### The minimum optical phonon frequency, mean nearest-neighbour distance and maximum zone-centre phonon frequency without LO shift of crystals of space group I-42d

Calculations with PET-MAD-S 1.6 in UPET 0.3.1 gave the minimum optical phonon frequency, mean nearest-neighbour distance and maximum zone-centre phonon frequency without LO shift of 10 crystals of space group I-42d. The table below shows the results.

```
crystal  min. optical phonon at Γ (cm⁻¹)  mean nearest-neighbour distance (Å)  max. phonon at Γ, no LO shift (cm⁻¹)
TlCuTe2                               44                               2.6588                                 177.1
TlAgSe2                               22                               2.6496                                 176.0
SiSnAs2                               23                               2.5013                                 394.4
CdSiAs2                               55                               2.4381                                 380.4
ZnSnP2                                87                               2.4182                                 340.3
AgGaS2                                40                               2.3561                                 345.4
BSi2As                               156                               2.1163                                 733.2
GeSn2N4                               90                               1.9088                                 787.1
Zr2SiN4                              134                               1.8410                                 838.6
AgBO2                                107                               1.7247                                 980.5
```

The lowest maximum zone-centre phonon frequency without LO shift is found for TlAgSe2, with 176.0 cm⁻¹. The highest is found for AgBO2, with 980.5 cm⁻¹. Crystals with a larger mean nearest-neighbour distance mostly have a lower maximum zone-centre phonon frequency without LO shift. SiSnAs2 and ZnSnP2 are an exception. SiSnAs2 has the larger mean nearest-neighbour distance (2.5013 Å against 2.4182 Å). Yet its maximum zone-centre phonon frequency without LO shift is higher, at 394.4 cm⁻¹ against 340.3 cm⁻¹.